The distance to the site's neighbours and substitution energy of tantalum-doped crystals from calculation

For 8 tantalum-doped crystals I computed the distance to the site's neighbours and substitution energy with PET-OMat-S. The calculations were carried out in UPET 0.3.1, and the table summarizes the results.

| crystal | crystal structure | defect | mean distance to neighbours (Å) | substitution energy (eV) |
|---|---|---|---|---|
| Nb | bcc | Ta-doped, cell of 32 atoms | 2.88 | -0.005 |
| NbCo2 | cubic Laves | Ta-doped, cell of 24 atoms | 2.81 | -0.223 |
| HfSi | Pnma | Ta-doped, cell of 32 atoms | 2.73 | 0.766 |
| Ni | fcc | Ta-doped, cell of 27 atoms | 2.52 | -1.094 |
| Zr2HfN3 | P-3m1 | Ta-doped, cell of 24 atoms | 2.25 | 1.788 |
| ZrHfN2 | P4/mmm | Ta-doped, −0.8% biaxial strain in the (001) plane, cell of 32 atoms | 2.23 | 1.615 |
| HfTiN2 | P4/mmm | Ta-doped, cell of 32 atoms | 2.20 | 1.465 |
| ZnSnO3 | R3c | Ta-doped, cell of 40 atoms | 2.02 | -3.909 |

The substitution energy and the distance to the site's neighbours show no consistent relation across these crystals. I find a mean substitution energy of 1.409 eV for the 4 crystals that contain hafnium, and of -1.308 eV for the rest. In this set, the substitution energy is highest for Ta-doped Zr2HfN3 and lowest for Ta-doped ZnSnO3, at 1.788 eV and -3.909 eV respectively. I considered neutral defects only, with energies given relative to the pure elements as the reservoirs for added or removed atoms.